A table of elastic constant C44 and electron mean free path at 300 K for crystals that contain titanium

Using PBEsol in the unnamed plane-wave code, we calculated the elastic constant C44 and electron mean free path at 300 K of 10 crystals that contain titanium, and the results are listed below.

```
crystal     structure  C44 (GPa)  electron mean free path at 300 K (nm)
Ti3Cu           Pm-3n         50                                    2.4
TiAg3          P4/mmm         60                                    6.2
Ti2NiW         P4/mmm         64                                    4.0
BaSrTiNbO6      F-43m         96                                   14.6
TiMo2N         P4/nmm        100                                    5.7
HfTi2NbN4       P-6m2        115                                    4.0
Ti5Ir3         P4/mmm        117                                    4.9
ZrHf2TiN4        P4mm        130                                    4.0
TiRuMo2N4        P3m1        150                                    3.4
Ti2NbC2N         I4mm        182                                    4.8
```

In this table, electron mean free path at 300 K and elastic constant C44 show no clear relation to each other. Of all entries, BaSrTiNbO6 has the longest electron mean free path at 300 K at 14.6 nm, and Ti3Cu has the shortest electron mean free path at 300 K at 2.4 nm.